# Maximum shift of a host atom and outward shift of the neighbours, calculated for point defects in crystals that contain palladium

The table gives maximum shift of a host atom and outward shift of the neighbours for 11 point defects in crystals that contain palladium, calculated with PET-MAD-S 1.6 in UPET 0.3.1.

```json
[
  {"crystal": "Ta2PdSe5", "crystal structure": "–", "defect": "Pd vacancy, sheet, cell of 31 atoms", "max. shift of a host atom (Å)": 0.416, "mean outward shift of neighbours (Å)": -0.22},
  {"crystal": "PdPtGe2", "crystal structure": "Pmn2_1", "defect": "Pt vacancy, cell of 31 atoms", "max. shift of a host atom (Å)": 0.160, "mean outward shift of neighbours (Å)": -0.07},
  {"crystal": "Pd", "crystal structure": "P6_3/mmc", "defect": "Pd vacancy (site 2 of 2), cell of 35 atoms", "max. shift of a host atom (Å)": 0.050, "mean outward shift of neighbours (Å)": -0.05},
  {"crystal": "Sr2Pd4SbAs2P", "crystal structure": "P4mm", "defect": "Sr vacancy (17-fold site), cell of 29 atoms", "max. shift of a host atom (Å)": 0.123, "mean outward shift of neighbours (Å)": -0.01},
  {"crystal": "Ti3Pd3Pt2Si8", "crystal structure": "Pm", "defect": "Pt-on-Pd antisite (6-fold site), cell of 32 atoms", "max. shift of a host atom (Å)": 0.113, "mean outward shift of neighbours (Å)": 0.00},
  {"crystal": "TiPd2PtSi4", "crystal structure": "Pm", "defect": "Pd-on-Ti antisite, cell of 32 atoms", "max. shift of a host atom (Å)": 0.177, "mean outward shift of neighbours (Å)": 0.01},
  {"crystal": "AgAuPd6Sn4", "crystal structure": "P-3m1", "defect": "Sn vacancy (next to 3 Au and 8 Pd), cell of 35 atoms", "max. shift of a host atom (Å)": 0.503, "mean outward shift of neighbours (Å)": 0.01},
  {"crystal": "TiPdGe", "crystal structure": "P-62m", "defect": "Pd-on-Ge antisite (next to 6 Pd and 3 Ti), cell of 27 atoms", "max. shift of a host atom (Å)": 0.137, "mean outward shift of neighbours (Å)": 0.03},
  {"crystal": "TlPd5As", "crystal structure": "P4/mmm", "defect": "Tl-on-Pd antisite (12-fold site), cell of 28 atoms", "max. shift of a host atom (Å)": 0.142, "mean outward shift of neighbours (Å)": 0.04},
  {"crystal": "Al3Pd2", "crystal structure": "P-3m1", "defect": "Al-on-Pd antisite, cell of 30 atoms", "max. shift of a host atom (Å)": 0.186, "mean outward shift of neighbours (Å)": 0.05},
  {"crystal": "PdSe", "crystal structure": "NiAs type", "defect": "Se-on-Pd antisite, cell of 36 atoms", "max. shift of a host atom (Å)": 0.121, "mean outward shift of neighbours (Å)": 0.09}
]
```

The table shows no clear tendency connecting maximum shift of a host atom with outward shift of the neighbours.